The table gives the formation energy, density and volume per atom calculated for 17 crystals of two elements. The calculations were performed with UPET 0.3.1 at the PET-MAD-S 1.6 level. No calculation is involved in the mean atomic mass, which is fixed by the formula of each compound.

| crystal | formation energy (eV/atom) | mean atomic mass (u) | density (g/cm³) | volume per atom (Å³) |
|---|---|---|---|---|
| LaI2 (fluorite) | −1.68 | 130.90 | 5.49 | 39.59 |
| Sn3P4 (P6_3/m) | 0.23 | 68.58 | 3.84 | 29.65 |
| In2Ge (antifluorite) | 0.13 | 100.76 | 6.31 | 26.51 |
| Mg2Cd (antifluorite) | 0.06 | 53.67 | 3.51 | 25.41 |
| Si9Ge (R3m) | 0.00 | 32.54 | 2.65 | 20.40 |
| AlCd (Fd-3m) | 0.24 | 69.70 | 5.94 | 19.50 |
| ZrAs2 (Pnma) | −0.95 | 80.36 | 6.92 | 19.29 |
| Hf2Pd (I4/mmm) | −0.51 | 154.47 | 13.32 | 19.25 |
| CaPd2 (cubic Laves) | −0.71 | 84.31 | 7.38 | 18.97 |
| Hf3Si2 (P4/mbm) | −0.85 | 118.33 | 10.95 | 17.95 |
| TiAs (rock salt) | −0.99 | 61.39 | 5.87 | 17.35 |
| TaAl (R-3m) | −0.15 | 103.97 | 10.16 | 17.00 |
| Ti2W3 (C2/m) | −0.11 | 129.45 | 13.40 | 16.05 |
| Ga5Mo2 (P4/mbm) | −0.12 | 77.22 | 8.21 | 15.61 |
| AlMo3 (Pm-3n) | −0.25 | 78.71 | 8.58 | 15.23 |
| IrRu (C2/m) | −0.01 | 146.64 | 17.50 | 13.91 |
| ZrH (P4_2/mmc) | −0.47 | 46.12 | 5.82 | 13.16 |

- Among the crystals considered, IrRu has the highest density, at 17.50 g/cm³, while the lowest density, 2.65 g/cm³, is obtained for Si9Ge.
- Crystals with a higher density tend to have a higher mean atomic mass as well.
- Contrary to this tendency, Ga5Mo2 has a higher density than LaI2 (8.21 g/cm³ against 5.49 g/cm³), while its mean atomic mass is lower (77.22 u against 130.90 u).
- Despite its heavier atoms, LaI2 is less dense than Ga5Mo2 because its atoms take up more room, with a volume per atom of 39.59 Å³ against 15.61 Å³. As the density is the mean atomic mass divided by the volume per atom, this fully accounts for the result.